We calculated the gap between filled and empty levels and maximum atomic spin moment of 9 iron-doped crystals with PBE, using Quantum ESPRESSO 7.5. The results are summarized in the table.

```
crystal	crystal structure	defect	gap between filled and empty levels (eV)	max. spin moment of an atom (μB)
SnO2	Pa-3	Fe-doped, cell of 24 atoms	0.1	1.690
Ba2TiSnO6	Pmm2	Fe-doped, cell of 40 atoms	0.8	2.785
CrGeTe3	–	Fe-doped, sheet, cell of 30 atoms	0.4	3.022
BaZrO3	cubic perovskite	Fe-doped, cell of 40 atoms	0.0	3.237
Ga2NiO4	R3m	Fe-doped, cell of 28 atoms	0.0	3.297
MgSbF5	P2_1/c	Fe-doped, cell of 28 atoms	0.5	3.338
Ga2InN3	P6_3mc	Fe-doped, cell of 36 atoms	0.4	3.441
Ni3TeO6	R3	Fe-doped, cell of 40 atoms	0.0	3.452
GaAlN2	Pmc2_1	Fe-doped, cell of 32 atoms	1.2	3.473
```

The gap between filled and empty levels does not follow the maximum atomic spin moment in any clear way across this set.